Calculated values of the maximum shift of a host atom, outward shift of the neighbours and gap between filled and empty levels are reported here for 10 point defects in crystals that contain cadmium. All calculations were carried out in VASP at the r2SCAN level.

\begin{tabular}{lrrrrr}
\hline
crystal & crystal structure & defect & max. shift of a host atom (Å) & mean outward shift of neighbours (Å) & gap between filled and empty levels (eV) \\
\hline
MgCdS2 & R-3m & Mg vacancy, cell of 27 atoms & 0.1 & 0.14 & 0.00 \\
CdBiS2Br & C2/m & Bi vacancy, cell of 29 atoms & 0.8 & 0.08 & 0.00 \\
Cd2Hg2Te3Se & R3m & Te-on-Hg antisite (next to 3 Se and 1 Te), cell of 32 atoms & 0.2 & 0.08 & 0.14 \\
NaCdSb & Pnma & Na vacancy, cell of 23 atoms & 0.1 & -0.03 & 0.00 \\
MgIn4CdSe8 & F-43m & Mg-on-In antisite, cell of 28 atoms & 0.1 & -0.03 & 0.00 \\
NaCdP & P6\_3mc & Na vacancy, cell of 23 atoms & 0.1 & -0.04 & 0.00 \\
MgZn3CdSe5 & Imm2 & Se vacancy (site 5 of 5), cell of 29 atoms & 0.8 & -0.06 & 1.81 \\
Zn3Cd3SeS5 & Cm & Zn-on-Cd antisite (next to 4 S), cell of 24 atoms & 0.2 & -0.15 & 1.55 \\
Cd2SeS & P3m1 & S vacancy (site 1 of 2), cell of 31 atoms & 0.8 & -0.28 & 1.39 \\
CdS & P6\_3mc & S vacancy (site 1 of 2), cell of 31 atoms & 0.7 & -0.32 & 1.52 \\
\hline
\end{tabular}

The largest outward shift of the neighbours in the table is found for the Mg vacancy in MgCdS2 (0.14 Å), the smallest for the S vacancy in CdS (-0.32 Å). Where the gap between filled and empty levels is larger, the outward shift of the neighbours is mostly smaller. One exception is given by the Te-on-Hg antisite in Cd2Hg2Te3Se, whose gap between filled and empty levels (0.14 eV) is larger than that of the Na vacancy in NaCdP (0.00 eV) while its outward shift of the neighbours (0.08 Å) is larger than that of the Na vacancy in NaCdP (-0.04 Å).